Table of lattice parameter c, band gap on the k-point mesh and volume per atom for crystals of space group P4/mbm that contain fluorine

The table lists the lattice parameter c, band gap on the k-point mesh and volume per atom of 16 crystals of space group P4/mbm that contain fluorine, as calculated with PBE+U in VASP. Gaps under 0.1 eV are given as zero. No calculation is involved in the mean atomic mass, which is fixed by the formula.

```
crystal    c (Å)  gap on the k-point mesh (eV)  volume per atom (Å³)  mean atomic mass (u)
Cs3FeF5    6.852                          3.83                 24.42                 61.06
Cs2RbCoF5  6.765                          3.17                 23.48                 56.13
Cs2RbNiF5  6.747                          3.27                 23.15                 56.11
Cs3NiF5    6.737                          3.31                 23.72                 61.38
Rb2KFeF5   6.637                          3.73                 20.53                 40.10
Rb3FeF5    6.613                          3.79                 21.00                 45.25
RbK2CoF5   6.310                          3.09                 18.69                 35.29
K3NiF5     6.298                          3.25                 17.83                 30.11
CsNa2CoF5  6.059                          2.97                 16.46                 36.98
CsRb2VF7   6.018                          1.83                 19.52                 44.34
CsNa2NiF5  5.969                          2.89                 16.16                 36.95
RbNa2NiF5  5.912                          3.03                 15.09                 31.68
KNa2NiF5   5.903                          3.09                 14.43                 26.53
RbK2VF7    5.751                          1.96                 17.38                 31.60
K3VF7      5.692                          2.01                 16.93                 27.38
Na3VF7     5.235                          2.01                 14.02                 22.99
```

The largest band gap on the k-point mesh in the table is found for Cs3FeF5 (3.83 eV), the smallest for CsRb2VF7 (1.83 eV). Where the band gap on the k-point mesh is larger, the lattice parameter c is usually larger too. Not all crystals follow this pattern. For Rb3FeF5, the band gap on the k-point mesh is 3.79 eV and thus larger than the 3.17 eV of Cs2RbCoF5, while the lattice parameter c of Rb3FeF5 (6.613 Å) is smaller than that of Cs2RbCoF5 (6.765 Å).